The table lists Fermi velocity, mean nearest-neighbour distance and net spin moment per atom for 8 crystals that contain platinum. We compute all values with optB86b-vdW in VASP.

```
crystal                mean Fermi velocity (×10⁵ m/s)  mean nearest-neighbour distance (Å)  net moment per atom (μB)
FeNiPt (P3m1)                                     3.9                                2.528                      1.24
Ni3Pt (Cu3Au type)                                2.3                                2.565                      0.59
CoNiPdPt (Pmmm)                                   2.6                                2.615                      0.82
CoPt (WC type)                                    3.6                                2.628                      1.09
FeNiPt2 (P4/mmm)                                  3.4                                2.650                      1.16
MnNiPdPt (Pmmm)                                   3.1                                2.652                      1.18
Fe2PdPt (P4/mmm)                                  4.1                                2.665                      1.60
MnPtSb (half-Heusler)                             7.4                                2.680                      1.34
```

Fe2PdPt has the largest net spin moment per atom in the table, at 1.60 μB, and Ni3Pt the smallest, at 0.59 μB. We see a general tendency for a larger net spin moment per atom to go with a higher Fermi velocity. MnNiPdPt and CoPt do not fit the tendency. With the larger net spin moment per atom (1.18 μB against 1.09 μB), MnNiPdPt still has the lower Fermi velocity (3.1 ×10⁵ m/s against 3.6 ×10⁵ m/s).